### Crystals of space group R-3 that contain oxygen: elastic constant C33, elastic constant C13 and elastic constant C12

This brief covers 10 crystals of space group R-3 that contain oxygen. The elastic constant C33, elastic constant C13 and elastic constant C12 in the table come from my SevenNet-0 calculations in SevenNet.

| crystal | C33 (GPa) | C13 (GPa) | C12 (GPa) |
|---|---|---|---|
| GePbB2O6 | 116.7 | 83 | 86 |
| LaTaSn2O6 | 90.8 | 35 | 94 |
| ZnGeO3 | 224.0 | 87 | 153 |
| Ir3RuO8 | 384.6 | 206 | 211 |
| HfZnO3 | 200.2 | 100 | 149 |
| MgHfO3 | 211.6 | 87 | 121 |
| SnPbB2O6 | 100.3 | 72 | 80 |
| Ga2O3 | 225.6 | 75 | 149 |
| VGaO3 | 256.6 | 143 | 188 |
| SiPbB2O6 | 124.4 | 90 | 83 |

On the whole, the elastic constant C13 follows the elastic constant C33: a higher elastic constant C33 mostly comes with a higher elastic constant C13. Ga2O3 and SiPbB2O6 do not fit the tendency. With 225.6 GPa against 124.4 GPa, Ga2O3 has the higher elastic constant C33, while its elastic constant C13 of 75 GPa is lower than the 90 GPa of SiPbB2O6. Ir3RuO8 has the highest elastic constant C13 here (206 GPa), while LaTaSn2O6 has the lowest (35 GPa). Down the group, the elastic constant C13 drops step by step: SiPbB2O6 90 GPa, GePbB2O6 83 GPa, SnPbB2O6 72 GPa.

A calculation like this cannot tell me whether all of these crystals can be made. Some of them are known only on paper.